We calculated the density of states near the Fermi level and mean nearest-neighbour distance of 12 sheets that contain silicon with rev-vdW-DF2, using VASP. The results are collected in the table.

| crystal | form | DOS within 0.2 eV of the Fermi level (states/eV per atom) | mean nearest-neighbour distance (Å) |
|---|---|---|---|
| Si2SnC3 | single layer | 0.21 | 1.84 |
| Si4SnPbC4 | single layer | 0.18 | 2.03 |
| Si4Ge2SnC3 | 2 layers | 0.18 | 2.04 |
| Si2Pb3C3 | 2 layers | 0.20 | 2.05 |
| Si3SnPbC3 | single layer | 0.23 | 2.06 |
| SiSnPbC | single layer | 0.25 | 2.21 |
| ZnSiS3 | single layer | 0.23 | 2.31 |
| MnSiS3 | single layer | 0.45 | 2.32 |
| MgSiS3 | turned 180°, S over S | 0.33 | 2.38 |
| CdSiS3 | single layer | 0.33 | 2.43 |
| ZnSiTe3 | single layer | 0.40 | 2.73 |
| CaSiTe3 | single layer | 0.67 | 2.91 |

Compare ZnSiS3 and MnSiS3. Their mean nearest-neighbour distance is close (2.31 Å against 2.32 Å), their density of states near the Fermi level is not (0.23 states/eV per atom against 0.45 states/eV per atom). If one sorts the crystals by mean nearest-neighbour distance, the density of states near the Fermi level mostly increases along with it: a larger mean nearest-neighbour distance tends to come with a higher density of states near the Fermi level. The tendency does not hold for Si4Ge2SnC3 and Si2SnC3. With 2.04 Å against 1.84 Å, Si4Ge2SnC3 has the larger mean nearest-neighbour distance, but with 0.18 states/eV per atom against 0.21 states/eV per atom, its density of states near the Fermi level is lower. The mean density of states near the Fermi level is 0.21 states/eV per atom for the 6 crystals that contain carbon and 0.40 states/eV per atom for all others.